### Table: maximum shift of a host atom and outward shift of the neighbours of point defects in crystals that contain boron

The 7 point defects in crystals that contain boron in the following table were each treated with LDA in the unnamed plane-wave code, and the table shows the calculated maximum shift of a host atom and outward shift of the neighbours.

| crystal | crystal structure | defect | max. shift of a host atom (Å) | mean outward shift of neighbours (Å) |
|---|---|---|---|---|
| FeCoNi2B4 | Pm | Ni-on-B antisite (site 3 of 4), cell of 32 atoms | 0.20 | 0.027 |
| Sc3Al3GaIn4BN12 | P3 | In vacancy (site 3 of 4), cell of 23 atoms | 0.13 | 0.013 |
| YB6 | Pm-3m | Y vacancy, cell of 27 atoms | 0.01 | -0.009 |
| Fe3CoB2 | Fmm2 | B vacancy, +1.6% biaxial strain in the (010) plane, cell of 23 atoms | 0.05 | -0.013 |
| WB | I4_1/amd | W vacancy, cell of 31 atoms | 0.12 | -0.064 |
| Ru3OsB8 | Amm2 | B-on-Ru antisite (site 2 of 2), cell of 36 atoms | 0.12 | -0.071 |
| Ga2BP3 | Cc | B-on-Ga antisite (site 1 of 2), cell of 36 atoms | 0.26 | -0.252 |

The outward shift of the neighbours ranges from -0.252 Å for the B-on-Ga antisite in Ga2BP3 to 0.027 Å for the Ni-on-B antisite in FeCoNi2B4. The outward shift of the neighbours and the maximum shift of a host atom do not appear to be related in any clear way for these crystals.